For 10 crystals of three elements, the following table gives the density and volume per atom. These values come from calculations with MACE-MPA-0, carried out in MACE. The mean atomic mass given in the table is not a result of the calculations but follows directly from the chemical formula.

```
crystal	density (g/cm³)	mean atomic mass (u)	volume per atom (Å³)
Si6GeC5 (Pmm2)	3.521	25.10	11.839
NaNiO2 (C2/m)	4.591	28.42	10.279
HfSi2O6 (C222)	3.570	36.74	17.091
Co3NiSi8 (Pmmm)	4.881	38.35	13.047
CoNi7Si4 (P-3m1)	7.392	48.51	10.898
TaNbO5 (Pm)	5.805	50.55	14.459
Zr4As4C (I4/mmm)	4.729	75.18	26.398
Co2AgPd (P-6m2)	9.809	83.04	14.058
SrCa2Te3 (Immm)	4.411	91.76	34.541
Ag6AuPd (P4/mmm)	11.226	118.83	17.576
```

SrCa2Te3 stands out with a volume per atom of 34.541 Å³, the largest in the table, while the volume per atom of NaNiO2, at 10.279 Å³, is the smallest. A general trend links the two properties, in that a higher mean atomic mass usually comes with a larger volume per atom. A counterexample is provided by CoNi7Si4, whose mean atomic mass of 48.51 u is higher than the 36.74 u of HfSi2O6, while its volume per atom (10.898 Å³) is nevertheless smaller than the 17.091 Å³ of HfSi2O6. A mean volume per atom of 11.408 Å³ is found for the 3 crystals that contain nickel, against 19.423 Å³ for all the rest.